Calculations with GFN1-xTB in tblite provided the density, effective hole mass and mean nearest-neighbour distance of the 14 crystals of space group Cm listed here. The column with the mean atomic mass follows from the formula alone.

| crystal | density (g/cm³) | hole mass (mₑ) | mean atomic mass (u) | mean nearest-neighbour distance (Å) |
|---|---|---|---|---|
| W2SeS3 | 8.7 | 0.63 | 90 | 2.431 |
| W3MoSe4S4 | 8.4 | 0.77 | 91 | 2.456 |
| W2Mo2Se7S | 8.3 | 0.67 | 95 | 2.519 |
| W2Mo2Se3S5 | 7.4 | 1.01 | 80 | 2.448 |
| W2MoS6 | 7.1 | 0.69 | 73 | 2.419 |
| WMo2S6 | 6.0 | 0.86 | 63 | 2.431 |
| GaB3P2N2 | 3.7 | 0.38 | 24 | 1.769 |
| Si3Ge2 | 3.3 | 0.21 | 46 | 2.442 |
| B4PN3 | 3.2 | 0.54 | 15 | 1.636 |
| GaB4P5 | 3.2 | 0.25 | 27 | 2.034 |
| B8P3N5 | 3.2 | 0.52 | 16 | 1.673 |
| B5P4N | 3.0 | 0.28 | 19 | 1.831 |
| AlB3P2N2 | 3.0 | 0.37 | 19 | 1.758 |
| AlB4P5 | 2.7 | 0.26 | 23 | 2.029 |

The effective hole mass ranges from 0.21 mₑ for Si3Ge2 to 1.01 mₑ for W2Mo2Se3S5. The density and the effective hole mass tend to rise together: a higher density usually comes with a larger effective hole mass. W2SeS3 and WMo2S6 run against this tendency. The density is 8.7 g/cm³ for W2SeS3 and 6.0 g/cm³ for WMo2S6, but the effective hole mass of W2SeS3, 0.63 mₑ, is smaller than that of WMo2S6, 0.86 mₑ. AlB3P2N2 and Si3Ge2 form another exception. Although Si3Ge2 has the higher density of the two, at 3.3 g/cm³ compared with 3.0 g/cm³, its effective hole mass of 0.21 mₑ is smaller than the 0.37 mₑ of AlB3P2N2. The mean effective hole mass is 0.77 mₑ for the 6 crystals that contain sulfur and 0.35 mₑ for all others.